## Crystals of space group Cmm2: calculated Debye temperature, lattice parameter a, minimum optical phonon frequency and maximum zone-centre phonon frequency without LO shift

Using SevenNet-0+D3(BJ) in SevenNet, we computed the Debye temperature, lattice parameter a, minimum optical phonon frequency and maximum zone-centre phonon frequency without LO shift of 11 crystals of space group Cmm2. The table summarizes what came out.

| crystal | elastic Debye temperature (K) | a (Å) | min. optical phonon at Γ (cm⁻¹) | max. phonon at Γ, no LO shift (cm⁻¹) |
|---|---|---|---|---|
| Ti2SiSnO8 | 703.8 | 6.4362 | 78.61 | 809.5 |
| Zr2SiSnO8 | 609.3 | 6.5973 | 86.23 | 791.4 |
| Hf2SiSnO8 | 541.4 | 6.5681 | 95.88 | 812.6 |
| Hf2GeSnO8 | 502.9 | 6.6808 | 100.05 | 782.6 |
| SiSnPb2O8 | 429.9 | 6.6394 | 42.18 | 729.5 |
| ZnAl2Se2S2 | 306.6 | 7.3758 | 84.80 | 409.8 |
| ZnGa2Se2S2 | 265.2 | 7.4676 | 70.88 | 301.6 |
| ZnIn2Se2S2 | 211.1 | 7.9677 | 53.38 | 292.5 |
| Sc2ZnSe2S2 | 208.0 | 7.9078 | 68.66 | 311.9 |
| Zn2BeCdTe2Se2 | 194.7 | 8.3113 | 44.67 | 459.2 |
| Zn2CdHgTe2Se2 | 151.0 | 8.4908 | 28.77 | 183.2 |

The table shows an inverse tendency between maximum zone-centre phonon frequency without LO shift and lattice parameter a. A higher maximum zone-centre phonon frequency without LO shift mostly comes with a smaller lattice parameter a. Zn2BeCdTe2Se2 and ZnGa2Se2S2 go against this tendency. The maximum zone-centre phonon frequency without LO shift of Zn2BeCdTe2Se2 (459.2 cm⁻¹) is higher than that of ZnGa2Se2S2 (301.6 cm⁻¹), yet its lattice parameter a (8.3113 Å) is larger than the lattice parameter a of ZnGa2Se2S2 (7.4676 Å). The mean maximum zone-centre phonon frequency without LO shift is 326.4 cm⁻¹ among the 6 crystals that contain selenium and 785.1 cm⁻¹ among those that do not.